Energy above the bulk, ionisation energy and electron affinity of sheets that contain tin from calculation

In a series of GPAW calculations with PBE+D3(BJ), the energy above the bulk, ionisation energy and electron affinity were determined for 10 sheets that contain tin, and the table summarizes the outcome.

| crystal | form | energy above the bulk (J/m²) | ionisation energy (eV) | electron affinity (eV) |
|---|---|---|---|---|
| SnP2S6 | 2 layers | 0.303 | 6.2 | 4.96 |
| HfSnS4 | 2 layers | 0.358 | 6.5 | 6.21 |
| TiSn2S6 | 2 layers | 0.362 | 6.4 | 5.86 |
| GeSn2Se6 | 3 layers | 0.371 | 5.8 | 5.42 |
| ZrSn2Se6 | single layer | 0.374 | 5.8 | 5.54 |
| PtSn2Se4S2 | single layer | 0.391 | 5.7 | 4.68 |
| Zr2HfSnSe8 | single layer | 0.401 | 5.6 | 5.52 |
| TiSnSe4 | single layer | 0.422 | 5.5 | 5.29 |
| ZrTiSnSe6 | 2 layers | 0.440 | 5.6 | 5.51 |
| Pt3SnSe6S2 | 2 layers | 0.535 | 5.3 | 4.67 |

A general tendency emerges from the data, in that a lower energy above the bulk is usually found in crystals with a higher ionisation energy. An exception to the trend appears when HfSnS4 is compared with SnP2S6. The ionisation energy of HfSnS4, 6.5 eV, is higher than that of SnP2S6, 6.2 eV, and still its energy above the bulk is higher, 0.358 J/m² against 0.303 J/m². The calculated ionisation energy reaches its largest value for HfSnS4, namely 6.5 eV, and its smallest for Pt3SnSe6S2, namely 5.3 eV.